### Table of outward shift of the neighbours and gap between filled and empty levels for oxygen vacancies

For 12 oxygen vacancies, the table gives the outward shift of the neighbours and gap between filled and empty levels as calculated with r2SCAN in the unnamed plane-wave code.

| crystal | crystal structure | defect | mean outward shift of neighbours (Å) | gap between filled and empty levels (eV) |
|---|---|---|---|---|
| Nb2O5 | Pbam | O vacancy (site 3 of 3), cell of 27 atoms | 0.53 | 0.00 |
| Ga4InCu3O8 | Pmm2 | O vacancy (site 4 of 4), cell of 31 atoms | 0.05 | 0.00 |
| K2TaNbO6 | P4/mmm | O vacancy (next to 2 Ta), cell of 39 atoms | 0.08 | 0.00 |
| Sr2CrClO4 | Pbcm | O vacancy (site 2 of 2), cell of 31 atoms | 0.12 | 0.18 |
| La2O3 | Ia-3 | O vacancy, cell of 39 atoms | 0.11 | 0.59 |
| Sc2O3 | C2/m | O vacancy (site 1 of 5), cell of 44 atoms | 0.00 | 1.05 |
| Zn2CdO3 | Cmc2_1 | O vacancy (site 2 of 3), cell of 23 atoms | -0.13 | 1.22 |
| In2O3 | Ia-3 | O vacancy, cell of 39 atoms | -0.02 | 1.27 |
| Os3Sn15O14 | Cm | O vacancy (site 6 of 10), cell of 31 atoms | -0.03 | 1.72 |
| YGaO3 | R32 | O vacancy (next to 2 Ga and 2 Y), cell of 39 atoms | -0.10 | 2.22 |
| Mg5Zn2O7 | C2/m | O vacancy (next to 3 Mg and 3 Zn), cell of 55 atoms | -0.06 | 2.86 |
| Sc3GaO6 | R-3 | O vacancy, cell of 39 atoms | -0.07 | 2.94 |

The O vacancy in Nb2O5 has the largest outward shift of the neighbours in the table, 0.53 Å, and the O vacancy in Zn2CdO3 the smallest, -0.13 Å. A larger outward shift of the neighbours mostly goes with a smaller gap between filled and empty levels in this table. Against this tendency, the O vacancy in Mg5Zn2O7 has a larger outward shift of the neighbours than the O vacancy in Zn2CdO3 (-0.06 Å against -0.13 Å) and still a larger gap between filled and empty levels (2.86 eV against 1.22 eV).